For 11 crystals that contain gallium I give here the mean nearest-neighbour distance, density and minimum direct gap. The values come from my own calculations with LDA, run in CP2K 2026.2.

```
crystal	mean nearest-neighbour distance (Å)	density (g/cm³)	minimum direct gap (eV)
YScGa2N4 (R-3m)	2.19	6.33	1.782
ScGaIn2N4 (Cm)	2.03	6.00	1.090
AlGa3O6 (Cm)	1.85	5.50	2.721
AlGaCu2Se4 (I-4)	2.38	5.34	0.507
AlGa2Sb3 (I-4m2)	2.63	5.26	0.499
Ga3InSe3S (P3m1)	2.45	5.14	0.481
Al4GaInN6 (Cm)	1.90	4.70	2.638
Ga6AsP5 (P-4m2)	2.35	4.46	1.384
GaAl3N4 (I-42m)	1.88	4.12	3.382
Al5GaAs3P3 (P3m1)	2.38	3.43	1.507
Ga2S3 (I4_1md)	2.23	3.39	2.438
```

A larger minimum direct gap mostly goes with a smaller mean nearest-neighbour distance in this table. Compare Al5GaAs3P3 and ScGaIn2N4. Although the minimum direct gap of Al5GaAs3P3 (1.507 eV) is larger than that of ScGaIn2N4 (1.090 eV), the mean nearest-neighbour distance of Al5GaAs3P3 (2.38 Å) is larger than that of ScGaIn2N4 (2.03 Å). I find the largest mean nearest-neighbour distance for AlGa2Sb3 and the smallest for AlGa3O6, at 2.63 Å and 1.85 Å respectively.